The band gap and ionisation energy of films that contain rubidium compared

The table below lists the band gap and ionisation energy of 12 films that contain rubidium, all calculated with HSE06 in VASP 6.6.1. The calculations were done on structures relaxed beforehand with a separate method, PBE.

| crystal | crystal structure | film | band gap (eV) | ionisation energy (eV) |
|---|---|---|---|---|
| Rb2PdC2(11-20) | P-3m1 | 10.9 Å | 1.7 | 2.919 |
| RbKAu2(110) | Heusler | 11.6 Å | 0.9 | 3.451 |
| CsRbI2(11-20) | – | 11 Å, Rb at the surface | 4.4 | 5.935 |
| Cs2RbTlI4(11-20) | – | 11 Å, Tl at the surface | 4.3 | 5.951 |
| CsRbICl(11-20) | R3m | 5.1 Å | 4.7 | 6.038 |
| Rb2KF3(001) | – | 8 Å, Rb at the surface | 6.1 | 6.910 |
| Rb2SnBr6(111) | Fm-3m | 19.1 Å | 2.5 | 7.251 |
| RbBH4(001) | F-43m | 7.0 Å | 6.7 | 7.526 |
| Rb2TiCl6(111) | Fm-3m | 17.7 Å | 3.5 | 7.660 |
| RbAlF4(100) | P4/mbm | 10.4 Å | 7.9 | 9.062 |
| Rb2SnF6(10-10) | P-3m1 | 10.7 Å | 7.6 | 9.143 |
| RbNaTiF6(110) | F-43m | 12.0 Å | 6.5 | 9.978 |

Broadly speaking, the crystals with a higher ionisation energy are also those with a larger band gap, though the link is a tendency rather than a rule. One exception is Rb2SnBr6(111) compared with CsRbI2(11-20). Its ionisation energy of 7.251 eV exceeds the 5.935 eV of CsRbI2(11-20), while its band gap of 2.5 eV is smaller than the 4.4 eV of CsRbI2(11-20). We find another departure from the pattern in Rb2TiCl6(111) and CsRbICl(11-20). With 7.660 eV, the ionisation energy of Rb2TiCl6(111) is higher than the 6.038 eV of CsRbICl(11-20), and yet the band gap of Rb2TiCl6(111), 3.5 eV, is smaller than that of CsRbICl(11-20), 4.7 eV.